The densities of 14 crystals of three elements are listed below. They were computed with GPAW, using r2SCAN. The mean atomic mass follows directly from the formula. No calculation is needed for it.

| crystal | structure | mean atomic mass (u) | density (g/cm³) |
|---|---|---|---|
| ZnPb3Te4 | Cmmm | 149.67 | 7.8 |
| SnPb3C2 | P-3m1 | 127.39 | 8.4 |
| LaIr3B2 | P6/mmm | 122.86 | 14.7 |
| GaInSb2 | P3m1 | 107.02 | 5.6 |
| CeGa2Pd2 | P4/nmm | 98.48 | 8.6 |
| PdPtSi2 | P2_1/m | 89.42 | 9.9 |
| Ga3In2As5 | Imm2 | 81.34 | 5.4 |
| BaRu2P2 | I4/mmm | 80.28 | 6.6 |
| LiMgPd2 | Heusler | 61.02 | 7.0 |
| IrMoO5 | Pmma | 52.60 | 7.7 |
| TaFeO4 | Cmcm | 50.13 | 6.4 |
| Li7Au2N3 | R-3m | 40.38 | 5.7 |
| CsClO4 | F-43m | 38.73 | 3.2 |
| MgGa2C2 | P-6m2 | 37.55 | 4.6 |

The density of LaIr3B2 is 14.7 g/cm³, the highest in the table. The density of CsClO4 is 3.2 g/cm³, the lowest. In most cases, a higher density goes with a higher mean atomic mass. IrMoO5 and GaInSb2 go against this tendency. The density of IrMoO5 is higher, 7.7 g/cm³ against 5.6 g/cm³. Yet its mean atomic mass is lower, 52.60 u against 107.02 u. Density is mean atomic mass divided by volume per atom. The atoms of GaInSb2 are heavier than those of IrMoO5. But the volume per atom is 31.8 Å³ against 11.4 Å³. This is why GaInSb2 is less dense. Compare ZnPb3Te4 with IrMoO5. Their values of density are close, at 7.8 g/cm³ and 7.7 g/cm³. Their values of mean atomic mass are not: 149.67 u and 52.60 u.